### Formation energy, elastic constant C11 and mean nearest-neighbour distance for a set of crystals of space group I4/mmm that contain sulfur

The table lists formation energy, elastic constant C11 and mean nearest-neighbour distance for 10 crystals of space group I4/mmm that contain sulfur, calculated with SevenNet-0 in SevenNet.

| crystal | formation energy (eV/atom) | C11 (GPa) | mean nearest-neighbour distance (Å) |
|---|---|---|---|
| CaMg2Sn2S5 | −1.0891 | 87.7 | 2.637 |
| Mg5SeS4 | −1.3684 | 119.8 | 2.591 |
| La2CuS4 | −1.5690 | 153.9 | 2.568 |
| Mg4CuS5 | −1.1114 | 115.9 | 2.538 |
| Nd2CuS4 | −1.4223 | 172.3 | 2.534 |
| Gd2CuS4 | −1.3644 | 169.4 | 2.472 |
| Y2CuS4 | −1.3172 | 170.7 | 2.451 |
| Nb2S5 | −0.5827 | 118.9 | 2.330 |
| Ba2Hf2SO5 | −3.0596 | 292.8 | 2.327 |
| Sc2SO2 | −2.9363 | 230.4 | 2.267 |

The elastic constant C11 ranges from 87.7 GPa for CaMg2Sn2S5 to 292.8 GPa for Ba2Hf2SO5. On the whole, the elastic constant C11 is lower for crystals whose formation energy is higher.

An exception: Y2CuS4 has a higher formation energy than Mg5SeS4 (−1.3172 eV/atom against −1.3684 eV/atom), yet its elastic constant C11 is higher (170.7 GPa against 119.8 GPa). Mean elastic constant C11: 107.8 GPa for the 3 crystals that contain magnesium, 186.9 GPa for the remaining ones.